This table gives the volume per atom and density of 10 crystals that contain lithium as calculated with MACE-MPA-0+D3(BJ) in MACE 0.3.16. The mean atomic mass in the table is not a calculated result but follows directly from the formula.

```json
[
  {"crystal": "LiInBiSb7Te14", "structure": "Pm", "volume per atom (Å³)": 31.0, "mean atomic mass (u)": 123.7, "density (g/cm³)": 6.64},
  {"crystal": "NaLiTe", "structure": "P4/nmm", "volume per atom (Å³)": 23.4, "mean atomic mass (u)": 52.5, "density (g/cm³)": 3.72},
  {"crystal": "NaLiTa2O6", "structure": "Fm-3m", "volume per atom (Å³)": 12.4, "mean atomic mass (u)": 48.8, "density (g/cm³)": 6.55},
  {"crystal": "LiTaO3", "structure": "cubic perovskite", "volume per atom (Å³)": 12.3, "mean atomic mass (u)": 47.2, "density (g/cm³)": 6.37},
  {"crystal": "LiAgCl2", "structure": "R-3m", "volume per atom (Å³)": 18.6, "mean atomic mass (u)": 46.4, "density (g/cm³)": 4.15},
  {"crystal": "LiNbAlBiO6", "structure": "Pm", "volume per atom (Å³)": 12.2, "mean atomic mass (u)": 43.2, "density (g/cm³)": 5.88},
  {"crystal": "Li7Au2N3", "structure": "R-3m", "volume per atom (Å³)": 11.2, "mean atomic mass (u)": 40.4, "density (g/cm³)": 5.98},
  {"crystal": "Li2TaPO6", "structure": "P4/m", "volume per atom (Å³)": 9.6, "mean atomic mass (u)": 32.2, "density (g/cm³)": 5.55},
  {"crystal": "LiCNO", "structure": "R3m", "volume per atom (Å³)": 11.5, "mean atomic mass (u)": 12.2, "density (g/cm³)": 1.77},
  {"crystal": "LiH2N", "structure": "I-4", "volume per atom (Å³)": 7.8, "mean atomic mass (u)": 5.7, "density (g/cm³)": 1.22}
]
```

As a rule, where the mean atomic mass is higher, the volume per atom is larger too. The mean atomic mass of NaLiTa2O6 is higher than that of LiAgCl2, 48.8 u compared with 46.4 u, and still its volume per atom is smaller: 12.4 Å³ for NaLiTa2O6, 18.6 Å³ for LiAgCl2. The volume per atom spans from 7.8 Å³ for LiH2N to 31.0 Å³ for LiInBiSb7Te14. Splitting the table into the 3 crystals that contain nitrogen and the rest gives mean volume per atom values of 10.2 Å³ and 17.1 Å³.